We now look at 13 sulfur-doped crystals. Their maximum gap near the Fermi level, distance to the site's neighbours and change in volume per atom, as given below, come from PBEsol calculations carried out in VASP.

\begin{tabular}{lrrrrr}
\hline
crystal & crystal structure & defect & max. gap near the Fermi level (eV) & mean distance to neighbours (Å) & change in volume (\%) \\
\hline
Al3As2P & P3m1 & S-doped, cell of 24 atoms & 0.98 & 2.46 & -0.4 \\
Ga5BP6 & P3m1 & S-doped, cell of 36 atoms & 0.52 & 2.40 & 0.2 \\
Al2SbAs & P-4m2 & S-doped, cell of 32 atoms & 0.49 & 2.48 & -0.7 \\
AlN & P6\_3/mmc & S-doped, cell of 48 atoms & 2.90 & 2.23 & 3.4 \\
Ga3As2P & Imm2 & S-doped, cell of 30 atoms & 0.67 & 2.46 & 1.3 \\
Zr3Si3N8 & R3 & S-doped, cell of 28 atoms & 2.06 & 2.27 & 7.1 \\
GaAl3N4 & Pm-3m & S-doped, cell of 32 atoms & 1.48 & 2.26 & 6.1 \\
ZrSe2 & Pca2\_1 & S-doped, cell of 24 atoms & 0.46 & 2.68 & -1.1 \\
BeSiN2 & I-42d & S-doped, cell of 32 atoms & 2.45 & 2.07 & 4.2 \\
K2BrCl & R-3m & S-doped, cell of 28 atoms & 3.33 & 3.21 & 0.6 \\
Se & P3\_121 & S-doped, cell of 27 atoms & 0.36 & 2.28 & -0.2 \\
Mg4AsBr3Cl2 & P-62m & S-doped, cell of 30 atoms & 1.11 & 2.41 & 0.2 \\
AlGa2N3 & P3m1 & S-doped, +4.5\% biaxial strain in the (0001) plane, cell of 24 atoms & 1.34 & 2.31 & 2.4 \\
\hline
\end{tabular}

There is a general tendency for the maximum gap near the Fermi level to be larger in crystals whose change in volume per atom is larger. Not every pair follows this. Although S-doped GaAl3N4 has a larger change in volume per atom than S-doped K2BrCl (6.1 % against 0.6 %), its maximum gap near the Fermi level is smaller (1.48 eV against 3.33 eV). A similar case involves S-doped Ga5BP6 and S-doped Al3As2P. Comparing the two, S-doped Ga5BP6 has the larger change in volume per atom at 0.2 %, whereas S-doped Al3As2P has −0.4 %. Even so, the maximum gap near the Fermi level of S-doped Ga5BP6 is smaller than that of S-doped Al3As2P, 0.52 eV against 0.98 eV. Among these crystals, S-doped K2BrCl has the largest maximum gap near the Fermi level, at 3.33 eV, and S-doped Se the smallest maximum gap near the Fermi level, at 0.36 eV. If we separate out the 5 crystals that contain nitrogen, their maximum gap near the Fermi level averages 2.05 eV. For the rest, the average is 0.99 eV.